The following table gives electron affinity, ionisation energy and band gap for 12 films with (010) faces. The values were obtained from PBE calculations performed with CP2K 2026.2. All calculations start from geometries previously relaxed with PBEsol.

| crystal | crystal structure | film | electron affinity (eV) | ionisation energy (eV) | band gap (eV) |
|---|---|---|---|---|---|
| Sc2TiSiO7(010) | Cm | 4.3 Å | 2.07 | 5.252 | 3.2 |
| Si3Sn(010) | Fmm2 | 14.4 Å, H-capped | 3.82 | 4.385 | 0.6 |
| Mg3ZnO4(010) | C2/m | 6.0 Å | 3.40 | 4.863 | 1.5 |
| Ag2GeS3(010) | Cmc2_1 | 3.5 Å | 3.88 | 5.413 | 1.5 |
| LaSbO4(010) | Pbcn | 12.9 Å | 2.48 | 5.095 | 2.6 |
| TiSiN2O(010) | Cc | 11.6 Å | 3.40 | 5.244 | 1.8 |
| AlGa2As3(010) | Imm2 | 12.1 Å | 4.17 | 5.064 | 0.9 |
| KY2AgO4(010) | C2/m | 8.6 Å | 1.79 | 4.285 | 2.5 |
| Si6Ge3C(010) | Cm | 7.5 Å | 4.46 | 4.643 | 0.2 |
| SiGe5(010) | Imm2 | 6.0 Å, H-capped | 3.44 | 4.773 | 1.3 |
| Al3As2P(010) | Cc | 17.9 Å | 4.58 | 5.538 | 1.0 |
| AlGa3As2P2(010) | Cm | 5.9 Å | 5.01 | 5.321 | 0.3 |

- The largest band gap in the table belongs to Sc2TiSiO7(010) (3.2 eV). The smallest belongs to Si6Ge3C(010) (0.2 eV).
- A larger electron affinity is, for the most part, accompanied by a smaller band gap.
- The tendency does not hold for Al3As2P(010) and Si3Sn(010). Although Al3As2P(010) has a larger electron affinity (4.58 eV, against 3.82 eV for Si3Sn(010)), its band gap of 1.0 eV is larger than the 0.6 eV of Si3Sn(010).
- Averaged over the 5 crystals that contain oxygen, the band gap is 2.3 eV. For the remaining crystals the mean is 0.8 eV.